### A table of density and volume per atom for crystals that contain calcium

Calculations with MACE-MPA-0 in MACE supply the density and volume per atom of 14 crystals that contain calcium, which the following table sets side by side. The formula alone fixes the mean atomic mass, so this column is not a computed result.

| crystal | structure | density (g/cm³) | mean atomic mass (u) | volume per atom (Å³) |
|---|---|---|---|---|
| CaCdPb | P-62m | 7.04 | 119.9 | 28.30 |
| BaCaPb2O6 | P4/mmm | 7.22 | 68.8 | 15.82 |
| SrCaPt3O8 | R3m | 7.61 | 64.7 | 14.12 |
| SrCaIr3O8 | R3m | 7.63 | 64.0 | 13.94 |
| CaRh2P2 | I4/mmm | 6.44 | 61.6 | 15.88 |
| Ca5MgSe6 | Cm | 2.80 | 58.2 | 34.56 |
| Ba2Ca2CdPd3O8 | P4/mmm | 5.87 | 57.2 | 16.16 |
| CaNb2PbO6 | P4/mmm | 6.52 | 52.9 | 13.48 |
| BaSrCaMgSn2O8 | P3m1 | 4.99 | 46.8 | 15.57 |
| Ca2TaRuO6 | I4/m | 6.19 | 45.8 | 12.29 |
| CaCo2P2 | I4/mmm | 5.21 | 44.0 | 14.02 |
| CaZrC4 | P-1 | 3.80 | 29.9 | 13.06 |
| Ca2ZnBN3 | I4/mmm | 3.40 | 28.3 | 13.84 |
| CaCdC2O6 | R-3 | 3.66 | 27.3 | 12.36 |

Where the volume per atom is larger, the mean atomic mass tends to be higher too. Compare Ca5MgSe6 with BaCaPb2O6. The volume per atom is larger for Ca5MgSe6, 34.56 Å³ against 15.82 Å³, and still the mean atomic mass of Ca5MgSe6 is lower: 58.2 u against 68.8 u.

A further counterexample comes from Ba2Ca2CdPd3O8 and SrCaPt3O8. Ba2Ca2CdPd3O8 carries the larger volume per atom (16.16 Å³ against 14.12 Å³), and still its mean atomic mass comes out lower, at 57.2 u compared with 64.7 u for SrCaPt3O8. The volume per atom ranges from 12.29 Å³ for Ca2TaRuO6 up to 34.56 Å³ for Ca5MgSe6. Split the table in two: 8 crystals contain oxygen and average a volume per atom of 14.22 Å³, and the remaining ones average 19.94 Å³.

These calculations do not show whether all of these crystals can actually be made, and some of them exist only on paper.